Using GPAW 26.7.0 with WC, the formation energy, lattice parameter a and density were calculated for 15 crystals with the half-Heusler structure, and the results are gathered in the table. The mean atomic mass is not a calculated result but follows directly from the chemical formula.

| crystal | formation energy (eV/atom) | mean atomic mass (u) | a (Å) | density (g/cm³) |
|---|---|---|---|---|
| LiZnN | −0.310 | 28.8 | 4.874 | 4.951 |
| NaZnN | 0.235 | 34.1 | 5.276 | 4.631 |
| VNiSi | −0.361 | 45.9 | 5.437 | 5.691 |
| TiNiSi | −0.815 | 44.9 | 5.526 | 5.299 |
| TaNiSi | −0.375 | 89.2 | 5.623 | 10.000 |
| NbRhGe | −0.594 | 89.5 | 5.920 | 8.594 |
| TiCuMo | 1.027 | 69.1 | 5.921 | 6.634 |
| ScPdP | −1.084 | 60.8 | 5.937 | 5.787 |
| TaPtSi | −0.318 | 134.7 | 5.961 | 12.674 |
| ZrCoSb | −0.835 | 90.6 | 6.026 | 8.254 |
| TiAlMo | 0.558 | 56.9 | 6.050 | 5.124 |
| HfInAu | −0.465 | 163.4 | 6.398 | 12.436 |
| ZrInAu | −0.558 | 134.3 | 6.423 | 10.101 |
| ScAuSn | −0.848 | 120.2 | 6.428 | 9.018 |
| InAuSn | −0.222 | 143.5 | 6.609 | 9.905 |

At one end of the range sits InAuSn, with a lattice parameter a of 6.609 Å. At the other end is LiZnN, with 4.874 Å. There is a general trend for the mean atomic mass to be higher where the lattice parameter a is larger. Still, there are departures from the trend, such as TiAlMo and NbRhGe. Here TiAlMo has the larger lattice parameter a, at 6.050 Å against 5.920 Å, while its mean atomic mass is lower, at 56.9 u against 89.5 u. The mean lattice parameter a is 6.465 Å among the 4 crystals that contain gold and 5.686 Å among the rest.